Computed maximum shift of a host atom and defect formation energy for point defects in crystals that contain oxygen

The table lists maximum shift of a host atom and defect formation energy for 15 point defects in crystals that contain oxygen. We compute all values with SevenNet-l3i5 in SevenNet.

| crystal | crystal structure | defect | max. shift of a host atom (Å) | defect formation energy (eV) |
|---|---|---|---|---|
| SrTiO3 | cubic perovskite | Ti-on-Sr antisite, cell of 40 atoms | 0.055 | 4.65 |
| Ti3AlO6 | R3 | Ti vacancy (site 3 of 3), cell of 39 atoms | 0.177 | 1.77 |
| TeO2 | P4_32_12 | Te vacancy, cell of 23 atoms | 1.056 | 4.96 |
| Mg3ZnO4 | Pm-3m | O vacancy (next to 4 Mg and 2 Zn), cell of 31 atoms | 0.286 | 5.44 |
| In2SiGeO7 | Cm | Li interstitial, cell of 34 atoms | 0.398 | −1.23 |
| MgZn2O3 | I-4m2 | O vacancy (next to 4 Zn), −2.4% biaxial strain in the (001) plane, cell of 29 atoms | 0.246 | 3.82 |
| GaIn3O6 | R3 | In interstitial, cell of 41 atoms | 0.634 | 4.74 |
| Mg2TiO4 | Imma | Mg-on-Ti antisite, cell of 28 atoms | 0.125 | 6.16 |
| ZrHf2TiO8 | Pm | O vacancy (next to 2 Hf and 1 Zr), cell of 23 atoms | 0.457 | 5.72 |
| NaLiAl2O4 | C2/m | O vacancy (6-fold site), cell of 31 atoms | 0.131 | 7.35 |
| TaNbO5 | Pm | O vacancy (next to 2 Nb), cell of 27 atoms | 0.260 | 4.18 |
| CeO2 | fluorite | Ce vacancy, cell of 23 atoms | 0.126 | 16.63 |
| Bi2SeO2 | I4/mmm | Se-on-Bi antisite, cell of 25 atoms | 0.170 | 2.77 |
| AlGaO3 | Cm | O vacancy (next to 1 Al and 3 Ga), cell of 29 atoms | 0.453 | 5.26 |
| MgZnO2 | Cm | O vacancy (site 1 of 6), cell of 35 atoms | 0.303 | 5.68 |

Among these crystals, the Te vacancy in TeO2 shows the largest maximum shift of a host atom (1.056 Å), while the Ti-on-Sr antisite in SrTiO3 shows the smallest (0.055 Å). For this set, knowing the defect formation energy tells us little about the maximum shift of a host atom.

All defects here are neutral. Their energies assume that atoms are exchanged with the pure elements.